Below are 11 crystals of space group P-6m2 that contain selenium. Their bulk modulus and lattice parameter a come from calculations with PBE+D3(BJ) in the unnamed plane-wave code.

```
crystal      bulk modulus (GPa)   a (Å)
Ga2TeSe                    28.6  3.9339
W2TeSe3                    55.9  3.3313
W2Te3Se                    51.5  3.4410
ReW3Se8                    51.2  3.2755
WSeS                       61.5  3.2144
WMoSe2S2                   60.2  3.2138
Al2TeSe                    28.1  3.9013
GaTlTeSe                   26.2  4.1212
ZrW3Se8                    50.8  3.3637
TaNbW2Se4S4                58.1  3.2903
Ga4Te3Se                   27.4  4.0094
```

There is a trend in the table. Crystals with a larger lattice parameter a tend to have a lower bulk modulus. W2TeSe3 and ReW3Se8 go against this trend. The lattice parameter a of W2TeSe3 is larger (3.3313 Å against 3.2755 Å). But its bulk modulus is higher (55.9 GPa against 51.2 GPa). In the table, the lattice parameter a ranges from 3.2138 Å for WMoSe2S2 to 4.1212 Å for GaTlTeSe. So GaTlTeSe has the largest lattice parameter a and WMoSe2S2 the smallest lattice parameter a. 7 crystals in the table contain tungsten. Their mean lattice parameter a is 3.3043 Å. The other crystals have a mean lattice parameter a of 3.9914 Å.